For 10 crystals of four elements, the table gives the effective hole mass, formation energy and band gap, all calculated in VASP 6.6.1 at the r2SCAN level.

```
crystal,structure,hole mass (mₑ),formation energy (eV/atom),band gap (eV)
AlGa2In3As6,Cm,0.1,-0.4293,0.5
AlGa3Sb2As2,Pmm2,0.1,-0.3327,0.6
Zn2Cd3Se2S3,R3m,0.4,-0.7999,1.2
Zn4Te2SeS,Cm,0.3,-0.6867,1.4
Al3CuAs2Se2,P-4m2,0.5,-0.6858,1.4
YScIn2N4,R3m,0.4,-1.0142,1.5
CaWPb2O6,I4/m,0.8,-2.1785,2.4
Ca2TaBiO6,C2/m,0.6,-2.7688,2.7
Mg4TiSnO8,F-43m,1.1,-2.8668,3.7
KSn4P3O12,R3c,2.2,-2.1308,4.1
```

There is a general tendency here: the band gap is mostly larger where the effective hole mass is larger. Not every pair fits. The effective hole mass of Zn2Cd3Se2S3 is larger than that of Zn4Te2SeS (0.4 mₑ against 0.3 mₑ), and still the band gap of Zn2Cd3Se2S3 is smaller (1.2 eV against 1.4 eV). On average, the effective hole mass is 1.2 mₑ for the 4 crystals that contain oxygen and 0.3 mₑ for the rest.